# Point defects in crystals that contain chromium and their distance to the site's neighbours, density of states near the Fermi level and maximum atomic spin moment

The table holds calculated distance to the site's neighbours, density of states near the Fermi level and maximum atomic spin moment. It covers 8 point defects in crystals that contain chromium. The calculations used PBEsol in Quantum ESPRESSO 7.5.

\begin{tabular}{lrrrrr}
\hline
crystal & crystal structure & defect & mean distance to neighbours (Å) & DOS within 0.4 eV of the Fermi level (states/eV per atom) & max. spin moment of an atom (μB) \\
\hline
Cr2CuSe4 & spinel & Zn-doped, cell of 28 atoms & 2.41 & 0.308 & 2.653 \\
CrCo2Si & Heusler & Fe-doped, cell of 32 atoms & 2.39 & 0.708 & 2.808 \\
Ti3CrN4 & Pm-3m & Bi-doped, cell of 32 atoms & 2.27 & 0.364 & 1.910 \\
ZrTi3Cr2N6 & P2/m & 16.7\% C & 2.10 & 0.470 & 1.760 \\
CrN & rock salt & W-doped, cell of 32 atoms & 2.09 & 0.863 & 1.873 \\
CrFeB4 & P-6m2 & Mn-doped, cell of 24 atoms & 2.08 & 0.459 & 0.064 \\
TaCrC2 & R-3m & 25\% Mn & 2.08 & 0.512 & 1.880 \\
CrO2 & P4\_2/mnm & Sc-doped, cell of 24 atoms & 2.04 & 0.364 & 1.697 \\
\hline
\end{tabular}

As a rule, the maximum atomic spin moment is larger where the distance to the site's neighbours is larger. The rule is not strict. Not every pair fits. For ZrTi3Cr2N6 with 16.7% C the distance to the site's neighbours is 2.10 Å and the maximum atomic spin moment is 1.760 μB. For TaCrC2 with 25% Mn they are 2.08 Å and 1.880 μB. The maximum atomic spin moment of ZrTi3Cr2N6 with 16.7% C is smaller, although its distance to the site's neighbours is larger.